Results for crystals of space group C2/m that contain silicon: density and volume per atom

Calculations with PET-MAD-S 1.6 in UPET 0.3.1 gave the density and volume per atom of 9 crystals of space group C2/m that contain silicon, which are listed in the table. The mean atomic masses were derived from the formulas alone.

| crystal | density (g/cm³) | volume per atom (Å³) | mean atomic mass (u) |
|---|---|---|---|
| Y2Si2O7 | 4.00 | 13.04 | 31.45 |
| HfTiSi4 | 6.18 | 15.17 | 56.45 |
| Co3NiSi8 | 5.08 | 12.55 | 38.35 |
| RuWSi4 | 8.32 | 13.21 | 66.21 |
| Si3Pb | 4.96 | 24.41 | 72.86 |
| In2Si2O7 | 5.01 | 11.98 | 36.16 |
| TaWSi4 | 9.56 | 13.82 | 79.52 |
| Si3Sn2 | 4.21 | 25.36 | 64.33 |
| SiSn | 4.46 | 27.33 | 73.40 |

Where the volume per atom was larger, the mean atomic mass was usually higher too. Against this, Si3Sn2 had a larger volume per atom than TaWSi4 (25.36 Å³ and 13.82 Å³), while its mean atomic mass was lower (64.33 u and 79.52 u). Likewise, HfTiSi4 showed the larger volume per atom (15.17 Å³, compared with 13.21 Å³ for RuWSi4), while its mean atomic mass was lower (56.45 u, compared with 66.21 u). Y2Si2O7 and RuWSi4 had nearly the same volume per atom (13.04 Å³ and 13.21 Å³) but clearly different mean atomic masses (31.45 u and 66.21 u). Of all entries, SiSn gave the largest volume per atom (27.33 Å³) and In2Si2O7 the smallest (11.98 Å³).